We look at 10 crystals of the CsCl type that contain lanthanum. The table gives their elastic constant C11 and volume per atom. The values were calculated in UPET with PET-OMAD-S. The mean atomic mass was worked out from the formula. It is not a result of the calculations.

| crystal | mean atomic mass (u) | C11 (GPa) | volume per atom (Å³) |
|---|---|---|---|
| LiLa | 72.92 | 19.53 | 27.856 |
| LaMg | 81.61 | 32.82 | 30.041 |
| CaLa | 89.49 | 21.38 | 37.358 |
| LaCu | 101.23 | 75.32 | 22.890 |
| LaZn | 102.14 | 45.09 | 24.861 |
| LaAg | 123.39 | 59.01 | 26.700 |
| LaCd | 125.66 | 38.13 | 29.040 |
| LaIn | 126.86 | 37.71 | 29.278 |
| LaAu | 167.94 | 87.27 | 25.902 |
| LaHg | 169.75 | 57.13 | 28.245 |

The elastic constant C11 ranges from 19.53 GPa for LiLa to 87.27 GPa for LaAu. There is a trend. A larger volume per atom tends to go with a lower elastic constant C11. Compare LaIn and LiLa. The volume per atom is larger for LaIn, 29.278 Å³ against 27.856 Å³. Still, the elastic constant C11 of LaIn is higher, 37.71 GPa against 19.53 GPa. Another exception is LaAg compared with LaZn. Its volume per atom is larger: 26.700 Å³, while LaZn has 24.861 Å³. Still, its elastic constant C11 of 59.01 GPa is higher than the 45.09 GPa of LaZn. A similar volume per atom does not mean a similar elastic constant C11. LiLa and LaHg show this. Their volume per atom values are 27.856 Å³ and 28.245 Å³. Their elastic constant C11 values are 19.53 GPa and 57.13 GPa.